This file covers 9 crystals that contain cadmium. Their minimum direct gap, effective electron mass and effective hole mass are results of calculations with r2SCAN in GPAW 26.7.0, not measured values. Before the present calculations, each structure was relaxed with PBE.

```
crystal	structure	minimum direct gap (eV)	electron mass (mₑ)	hole mass (mₑ)
Zn3CdO4	Amm2	0.7	0.15	0.398
CdTe	wurtzite	1.1	0.09	0.238
ZnCdTe2	P3m1	1.1	0.10	0.250
Cd2GeSnO6	R3	1.2	0.17	2.096
In2CdO4	spinel	1.4	0.18	1.795
In2CdS4	spinel	1.7	0.13	0.991
Li4CdP2	R-3m	1.7	0.54	0.648
Mg2ZnCdS4	P4mm	1.8	0.34	0.459
Mg2ZnCdO4	P4mm	2.3	0.28	0.721
```

Values of the effective electron mass lie between 0.09 mₑ, for CdTe, and 0.54 mₑ, for Li4CdP2. A larger minimum direct gap goes, for most of the crystals, with a larger effective electron mass. In2CdS4 and Cd2GeSnO6 run against the tendency: with a minimum direct gap of 1.7 eV against 1.2 eV, In2CdS4 has the larger minimum direct gap, whereas its effective electron mass, 0.13 mₑ against 0.17 mₑ, is smaller.